Below are band gap and surface energy of 10 films that contain sulfur. The values come from r2SCAN calculations run in VASP 6.6.1.

| crystal | crystal structure | film | band gap (eV) | surface energy (J/m²) |
|---|---|---|---|---|
| Hg2SeS(11-20) | P3m1 | 10.6 Å | 0.8 | 0.181 |
| OsS2(100) | Pnnm | 18.0 Å | 0.0 | 2.220 |
| CsLuS2(11-20) | R-3m | 5.9 Å | 2.2 | 0.661 |
| HgGeS(11-20) | P3m1 | 10.7 Å | 1.3 | 0.235 |
| CdBiS2Br(100) | C2/m | 6.6 Å | 1.1 | 0.451 |
| Ga2GeS(110) | I-42d | 11.9 Å | 1.2 | 0.663 |
| PtS(101) | P4_2/mmc | 9.0 Å | 0.6 | 0.938 |
| MnZnS2(11-20) | P3m1 | 3.8 Å | 1.9 | 0.455 |
| Cd5Te4S(11-20) | R3m | 9.0 Å | 1.8 | 0.241 |
| MgZn4S5(100) | Imm2 | 3.8 Å | 3.5 | 0.461 |

Of all entries, OsS2(100) shows the highest surface energy (2.220 J/m²) and Hg2SeS(11-20) the lowest (0.181 J/m²). Within these crystals, surface energy says little about band gap.